We calculated the mean nearest-neighbour distance and surface energy of 11 films with (100) faces with LDA, using SIESTA 5.4.2, and the results are listed below.

```
crystal          crystal structure    film  mean nearest-neighbour distance (Å)  surface energy (J/m²)
InSb(100)                    I-4m2  17.4 Å                                2.957                  0.565
Al4CuRu(100)                  I422   6.0 Å                                2.479                  2.057
ZnHg2Te2Se(100)               Imm2   4.4 Å                                2.587                  0.328
Ca4SbPO(100)                  I4mm  11.3 Å                                2.504                  1.063
WO2(100)                    rutile   4.9 Å                                1.927                  2.480
NiIrSi2(100)                Pmn2_1   3.5 Å                                2.223                  2.403
Ag3Sn(100)                    Pmmn   4.8 Å                                2.888                  1.066
GaInTeS(100)                Pmn2_1   6.1 Å                                2.523                  0.669
Ca2Au2Pb(100)               P4/mbm   7.9 Å                                2.925                  1.170
BaNiAgP2(100)                I-4m2   8.2 Å                                2.450                  0.908
IrRuO4(100)                P-42_1m   4.5 Å                                1.904                  2.481
```

Crystals with a higher surface energy tend to have a smaller mean nearest-neighbour distance, though not in every case. An example that breaks the pattern: Ca2Au2Pb(100) (surface energy 1.170 J/m², mean nearest-neighbour distance 2.925 Å) and GaInTeS(100) (surface energy 0.669 J/m², mean nearest-neighbour distance 2.523 Å). Although the surface energy of Ca2Au2Pb(100) is higher, its mean nearest-neighbour distance is larger.